Computed band gap and mean nearest-neighbour distance for crystals that contain magnesium

The following table gives band gap and mean nearest-neighbour distance for 10 crystals that contain magnesium. The values were obtained from r2SCAN calculations performed with VASP.

<table>
<tr><th>crystal</th><th>band gap (eV)</th><th>mean nearest-neighbour distance (Å)</th></tr>
<tr><td>MgIn2 (I4/mmm)</td><td>0.0</td><td>3.1555</td></tr>
<tr><td>MgPb2Se2S (P-3m1)</td><td>0.8</td><td>2.8824</td></tr>
<tr><td>BaMg2P2 (I4/mmm)</td><td>1.1</td><td>2.7684</td></tr>
<tr><td>Mg5ZnCdSe7 (Imm2)</td><td>0.8</td><td>2.7119</td></tr>
<tr><td>Mg2PbS3 (P-3m1)</td><td>1.5</td><td>2.6818</td></tr>
<tr><td>MgCd5SeS5 (Cm)</td><td>1.7</td><td>2.5248</td></tr>
<tr><td>MgZnSe2 (I-42d)</td><td>2.6</td><td>2.4891</td></tr>
<tr><td>Mg2AlAgS4 (Ama2)</td><td>2.0</td><td>2.3280</td></tr>
<tr><td>Mg2GaIn3O8 (R-3m)</td><td>2.6</td><td>2.0420</td></tr>
<tr><td>MgHfZnSnO6 (R3)</td><td>3.9</td><td>2.0137</td></tr>
</table>

The largest band gap in the table belongs to MgHfZnSnO6 (3.9 eV). The smallest belongs to MgIn2 (0.0 eV). As a rule, though not without exception, the crystals with a larger band gap show a smaller mean nearest-neighbour distance. The tendency does not hold for BaMg2P2 compared with Mg5ZnCdSe7. Although the band gap of BaMg2P2 is larger, 1.1 eV as opposed to 0.8 eV, its mean nearest-neighbour distance of 2.7684 Å is larger than the 2.7119 Å of Mg5ZnCdSe7. Of the crystals listed, 3 contain zinc. Their mean band gap is 2.4 eV, while that of the others is 1.4 eV.